**Minimum optical phonon frequency and volume per atom of crystals that contain chlorine, calculated values**

For 10 crystals that contain chlorine, the minimum optical phonon frequency and volume per atom given below were calculated at the optB88-vdW level using SIESTA 5.4.2. Unlike the other columns, the mean atomic mass is determined by the formula alone.

| crystal | mean atomic mass (u) | min. optical phonon at Γ (cm⁻¹) | volume per atom (Å³) |
|---|---|---|---|
| HfNCl (R-3m) | 76 | 105.11 | 17.183 |
| Ca2H2BrCl (P4mm) | 33 | 109.87 | 17.919 |
| BaClF (P4/nmm) | 64 | 80.90 | 23.643 |
| LiBiCl4 (C2/m) | 60 | 65.63 | 25.024 |
| AgBiCl4 (C2/m) | 76 | 21.98 | 26.563 |
| Ag3AuCl4 (P-43m) | 83 | -34.13 | 27.512 |
| ZrGeCl6 (P-31m) | 47 | -74.90 | 28.045 |
| Cd2AsCl (R3m) | 84 | 20.76 | 29.043 |
| ZrSnCl6 (P-31m) | 53 | 28.33 | 29.924 |
| KPbCl3 (cubic perovskite) | 71 | -63.07 | 36.475 |

In terms of minimum optical phonon frequency, Ca2H2BrCl (109.87 cm⁻¹) and ZrGeCl6 (-74.90 cm⁻¹) mark the two ends of the range. As a rule, though not without exception, the crystals with a larger volume per atom show a lower minimum optical phonon frequency. ZrSnCl6 and Ag3AuCl4 run against this tendency. The volume per atom of ZrSnCl6 is larger (29.924 Å³ against 27.512 Å³), yet its minimum optical phonon frequency is higher (28.33 cm⁻¹ against -34.13 cm⁻¹).

Where the table lists a phonon frequency below zero, the value should be read as imaginary. Such a frequency means the structure is unstable in this form.